# Band gap and maximum zone-centre phonon frequency without LO shift of elemental crystals

Calculations with rVV10, run in the unnamed plane-wave code, gave the band gap and maximum zone-centre phonon frequency without LO shift of 6 elemental crystals, which are listed in the table.

\begin{tabular}{lrrr}
\hline
crystal & structure & band gap (eV) & max. phonon at Γ, no LO shift (cm⁻¹) \\
\hline
N & C2/c & 7.141 & 2317 \\
C & R-3m & 0.000 & 1563 \\
C & Fmmm & 0.000 & 1543 \\
O & P4\_2/mnm & 0.917 & 1500 \\
O & C2/m & 1.170 & 1495 \\
Se & P3\_121 & 0.560 & 193 \\
\hline
\end{tabular}

No clear connection between the maximum zone-centre phonon frequency without LO shift and the band gap was found in this set. The highest maximum zone-centre phonon frequency without LO shift in the table was found for N (2317 cm⁻¹), the lowest maximum zone-centre phonon frequency without LO shift for Se (193 cm⁻¹).